# Survey of crystals of three elements with respect to bulk modulus and elastic constant C44

Calculations with rigid-ion Morse in LAMMPS 22 Jul 2025 were carried out for 13 crystals of three elements. The table gives the resulting bulk modulus and elastic constant C44.

```
crystal           structure  bulk modulus (GPa)  C44 (GPa)
ZrGeO4             I4_1/amd                 234         47
SrZnO2               P4/mmm                  92         44
Ba2ZrO4              I4/mmm                 111         30
SiGeO4              P-42_1m                 290        151
Ba2TiO4              I4/mmm                 102         31
TiGeO4                F-43m                 103         44
Sc2ZnO4                 R3m                 167         71
BaGeO3     cubic perovskite                 189        160
CaGeO3     cubic perovskite                 215        156
Mg3ZnO4                R-3m                 173        100
MgZnO2                I-42d                 136         63
ZrCoO3                  R-3                 143         41
Sc4Zr3O12               R-3                 229        142
```

At the two ends of the range in bulk modulus are SrZnO2, with 92 GPa, and SiGeO4, with 290 GPa. Crystals with a higher bulk modulus tend to have a higher elastic constant C44 as well, although the relation is not strict. One departure from the trend concerns ZrGeO4 and BaGeO3. With a bulk modulus of 234 GPa, ZrGeO4 lies above BaGeO3 at 189 GPa, but its elastic constant C44, 47 GPa, is lower than that of BaGeO3, 160 GPa. The 5 crystals that contain germanium have a mean bulk modulus of 206 GPa, compared with 144 GPa for the remaining ones.